For 11 point defects in crystals that contain indium, the distance to the site's neighbours, maximum gap near the Fermi level and change in volume per atom were calculated with r2SCAN+D3(BJ). The calculations were done in the unnamed plane-wave code. The table shows the results.

\begin{tabular}{lrrrrr}
\hline
crystal & crystal structure & defect & mean distance to neighbours (Å) & max. gap near the Fermi level (eV) & change in volume (\%) \\
\hline
InAs & zinc blende & B-doped, cell of 32 atoms & 2.1579 & 0.20 & -4.2 \\
GaInP2 & R3m & Zn-doped, cell of 28 atoms & 2.3401 & 1.26 & -2.2 \\
GaIn3TeSe3 & P3m1 & S-doped, cell of 32 atoms & 2.5183 & 0.65 & -1.6 \\
GaInF6 & R-3 & Si-doped, cell of 32 atoms & 1.7115 & 5.22 & -1.3 \\
GaInTeSe & R3m & 11.1\% Si & 2.6203 & 0.79 & -0.4 \\
YSc2InN4 & I-4m2 & Sn-doped, −0.75\% biaxial strain in the (001) plane, cell of 40 atoms & 2.2746 & 1.18 & -0.3 \\
In3CuP2Te2 & P-4m2 & Si-doped, cell of 32 atoms & 2.5425 & 0.49 & 0.4 \\
Sc2GaIn2N5 & Cm & C-doped, cell of 30 atoms & 2.2761 & 1.63 & 0.9 \\
InSbS & C2/m & Te-doped, cell of 36 atoms & 2.8570 & 1.25 & 1.8 \\
Ga3InCu4O8 & P2/m & Hg-doped, cell of 32 atoms & 2.1514 & 0.45 & 2.5 \\
InCuO2 & R-3m & 12.5\% S & 2.1306 & 0.75 & 3.2 \\
\hline
\end{tabular}

In this table, the distance to the site's neighbours and the change in volume per atom are not clearly related.